The table lists the density, formation energy and volume per atom of 12 crystals that contain sulfur, calculated with PBE in VASP. The mean atomic mass follows from the formula alone and does not depend on the calculations.

```
crystal     structure  density (g/cm³)  formation energy (eV/atom)  volume per atom (Å³)  mean atomic mass (u)
Cd2SeSO8           Pm              4.7                       -1.10                13.777                    39
Na2LiAs3S6       P2/m              3.5                       -0.39                18.564                    39
Ti3GeS4O        P-6m2              3.7                       -0.93                17.848                    40
CaAl4PbS8        P422              3.2                       -1.17                23.023                    44
TiSnS2O2         Cmmm              4.5                       -1.33                16.157                    44
Ag2H2SO            Pm              4.7                       -0.26                15.518                    44
ZrSnS4          P-4m2              4.2                       -0.75                22.079                    56
Zn8TeSe3S4       P3m1              4.7                       -0.69                22.545                    63
ZrSn3Te2S6         Cm              4.5                       -0.53                27.491                    75
Si2Te3S            C2              4.0                       -0.17                32.522                    79
Cd3HgSe2S2       P3m1              5.6                       -0.51                28.170                    95
LaCeTa2S2        P4mm              8.1                       -0.74                24.065                   118
```

Of the crystals in the table, Si2Te3S has the largest volume per atom (32.522 Å³) and Cd2SeSO8 the smallest volume per atom (13.777 Å³). Where the volume per atom is larger, the mean atomic mass is usually higher too. The trend does not hold for Na2LiAs3S6 and Ag2H2SO. Although the volume per atom of Na2LiAs3S6 is larger (18.564 Å³ compared with 15.518 Å³), its mean atomic mass is lower, at 39 u against 44 u. Crystals that contain oxygen, 4 in number, have a mean volume per atom of 15.825 Å³, whereas the others have one of 24.807 Å³.